Calculated maximum gap near the Fermi level and maximum atomic spin moment of point defects in crystals that contain sodium

For 11 point defects in crystals that contain sodium, the table gives the maximum gap near the Fermi level and maximum atomic spin moment, all calculated in VASP at the r2SCAN level. The crystal structures were relaxed with PBEsol before these calculations.

| crystal | crystal structure | defect | max. gap near the Fermi level (eV) | max. spin moment of an atom (μB) |
|---|---|---|---|---|
| Na5BrCl4 | R-3m | Cl vacancy (site 1 of 2), cell of 29 atoms | 3.23 | 0.02 |
| NaLiTa2O6 | R3 | Hf-doped, cell of 40 atoms | 3.60 | 0.12 |
| Na2SO4 | Cmcm | Na vacancy (6-fold site), cell of 27 atoms | 5.92 | 0.13 |
| Na4SiO4 | P-1 | Na vacancy (site 1 of 4), cell of 35 atoms | 3.97 | 0.14 |
| NaCoO2 | R-3m | Co vacancy, cell of 27 atoms | 0.85 | 0.34 |
| NaAs3H2O9 | P-1 | H vacancy (site 2 of 2), cell of 29 atoms | 2.96 | 0.57 |
| NaRhO2 | R-3m | Rh-on-Na antisite, −3% biaxial strain in the (0001) plane, cell of 28 atoms | 1.30 | 1.59 |
| Na2Mn3O7 | P-1 | N-doped, cell of 24 atoms | 1.15 | 2.85 |
| NaCrS2 | R-3m | Co-doped, cell of 28 atoms | 1.66 | 3.02 |
| NaFeO2 | P4_12_12 | Li interstitial, cell of 33 atoms | 2.11 | 3.82 |
| Na14Mn2O9 | P-3 | As-doped, cell of 25 atoms | 0.34 | 4.00 |

The Na vacancy in Na2SO4 comes out on top for maximum gap near the Fermi level with 5.92 eV, while As-doped Na14Mn2O9 sits at the bottom with 0.34 eV. On the whole, a larger maximum gap near the Fermi level goes along with a smaller maximum atomic spin moment in this table. The Li interstitial in NaFeO2 and the Co vacancy in NaCoO2 go against the trend. With 2.11 eV against 0.85 eV, the Li interstitial in NaFeO2 has the larger maximum gap near the Fermi level, yet its maximum atomic spin moment of 3.82 μB is larger than the 0.34 μB of the Co vacancy in NaCoO2.